The table lists the substitution energy and density of states near the Fermi level of 15 point defects in crystals that contain nitrogen, calculated with PBEsol in VASP.

| crystal | crystal structure | defect | substitution energy (eV) | DOS within 0.4 eV of the Fermi level (states/eV per atom) |
|---|---|---|---|---|
| TaNb3N4 | Cm | O-doped, cell of 24 atoms | −0.9 | 0.130 |
| Ta2NbN3 | P-6 | Zr-doped, cell of 36 atoms | −0.8 | 0.097 |
| TaNb2N3 | Amm2 | Hf-doped, cell of 30 atoms | −0.4 | 0.232 |
| Zr3CN | R-3 | Hf-doped, cell of 30 atoms | 0.0 | 0.592 |
| Ti3MoCN3 | Amm2 | W-doped, cell of 32 atoms | 0.3 | 0.359 |
| MoN | P6_3mc | W-doped, cell of 32 atoms | 0.4 | 0.401 |
| ZrTiCN | P4mm | Cl-doped, cell of 32 atoms | 0.5 | 0.331 |
| In2AsN | R3m | Hg-doped, cell of 28 atoms | 1.1 | 0.182 |
| Zr3HfN4 | Pm-3m | C-doped, cell of 32 atoms | 1.7 | 0.305 |
| YSc2N3 | P-3m1 | Se-doped, cell of 24 atoms | 2.1 | 0.092 |
| Ti2NbN3 | I4/mmm | W-doped, cell of 30 atoms | 2.2 | 0.431 |
| HfTaCN | Cm | Mo-doped, cell of 24 atoms | 2.2 | 0.311 |
| Zr3InN2 | P6_3/mmc | P-doped, cell of 36 atoms | 2.3 | 0.455 |
| NbW2CN2 | P-6m2 | As-doped, cell of 24 atoms | 4.7 | 0.276 |
| ScN | rock salt | Sn-doped, cell of 32 atoms | 4.8 | 0.074 |

The data show no systematic dependence of density of states near the Fermi level on substitution energy. The density of states near the Fermi level ranges from 0.074 states/eV per atom for Sn-doped ScN to 0.592 states/eV per atom for Hf-doped Zr3CN. Within the table, the 4 crystals that contain zirconium show a mean density of states near the Fermi level of 0.421 states/eV per atom, compared with 0.235 states/eV per atom for those that do not.

The defect energies given are for neutral defects, with atoms exchanged with the pure elements.